### Crystals of space group Pmm2 that contain bismuth, calculated densities of states near the Fermi level

In the table, 7 crystals of space group Pmm2 that contain bismuth are given with their densities of states near the Fermi level, which were obtained from r2SCAN calculations in VASP 6.6.1. The calculations were done on structures that had previously been relaxed with PBEsol. Mean atomic masses are taken from the formulas and are not results of the calculations.

```
crystal    DOS within 0.2 eV of the Fermi level (states/eV per atom)  mean atomic mass (u)
K2NbBiO6                                                       0.209                  47.6
HfTiCuBi3                                                      0.656                 152.8
GaIn3BiP3                                                      0.032                  89.5
Ag3Au3Bi2                                                      0.329                 166.6
Zn3Pt3Bi2                                                      0.366                 149.9
GaBiTe2H2                                                      0.250                  89.3
CuAg5Bi2                                                       0.333                 127.6
```

Crystals with a higher density of states near the Fermi level tend to have a higher mean atomic mass as well. An exception is found for Zn3Pt3Bi2 and Ag3Au3Bi2: the density of states near the Fermi level of Zn3Pt3Bi2 is higher (0.366 states/eV per atom against 0.329 states/eV per atom), yet its mean atomic mass is lower (149.9 u against 166.6 u). The highest density of states near the Fermi level in the table is found for HfTiCuBi3 (0.656 states/eV per atom), the lowest for GaIn3BiP3 (0.032 states/eV per atom). Calculations of this kind do not show whether all of these crystals can be made. Some of them exist only on paper.